Computed values for crystals that contain zirconium: bulk modulus, shear modulus and mean nearest-neighbour distance

With r2SCAN in the unnamed code, the bulk modulus, shear modulus and mean nearest-neighbour distance were calculated for 9 crystals that contain zirconium. The results are listed in the table.

```
crystal,bulk modulus (GPa),shear modulus (GPa),mean nearest-neighbour distance (Å)
ZrCu (CsCl type),125.0,38.43,2.825
Zr4NiPd3Sn4 (P-43m),129.4,65.78,2.693
ZrTiSi2 (Pmn2_1),150.7,101.73,2.534
ZrHf2CN2 (P3m1),255.8,180.06,2.259
Zr2HfCN2 (I4/mmm),257.7,183.30,2.289
ZrN (NiAs type),258.9,152.91,2.294
ZrHf3Si8 (Cm),133.0,99.20,2.555
ScZrN2 (Pmmn),238.2,178.33,2.261
ZrMnIrGe (F-43m),211.3,86.35,2.682
```

- The shear modulus and the mean nearest-neighbour distance tend to move in opposite directions. A higher shear modulus is mostly found with a smaller mean nearest-neighbour distance.
- Zr2HfCN2 is an exception. Its shear modulus is higher than that of ZrHf2CN2 (183.30 GPa against 180.06 GPa). Yet its mean nearest-neighbour distance, 2.289 Å, is larger than that of ZrHf2CN2, 2.259 Å.
- At the top of the range in mean nearest-neighbour distance stands ZrCu, with 2.825 Å. At the bottom stands ZrHf2CN2, with 2.259 Å.